For 7 crystals that contain gallium we now have Fermi velocity and density of states near the Fermi level, calculated at the MVS level in VASP. They are all in the table. The structures used here were relaxed with r2SCAN first.

| crystal | structure | mean Fermi velocity (×10⁵ m/s) | DOS within 0.2 eV of the Fermi level (states/eV per atom) |
|---|---|---|---|
| Ga2Pd | antifluorite | 11.961 | 0.35 |
| GaPd | CsCl type | 8.813 | 0.36 |
| Ti2GaN | R3m | 3.731 | 0.43 |
| Zr3Ga | Cu3Au type | 3.543 | 0.71 |
| GaFe3 | Cu3Au type | 3.264 | 0.55 |
| GaRu3 | Cu3Au type | 2.989 | 1.35 |
| Mn3Ga | Cu3Au type | 2.425 | 0.88 |

Roughly speaking, density of states near the Fermi level runs against Fermi velocity: a higher Fermi velocity mostly goes with a lower density of states near the Fermi level. Compare Zr3Ga with GaFe3: Fermi velocity is 3.543 ×10⁵ m/s and 3.264 ×10⁵ m/s, density of states near the Fermi level is 0.71 states/eV per atom and 0.55 states/eV per atom. So Zr3Ga has the higher Fermi velocity but the higher density of states near the Fermi level.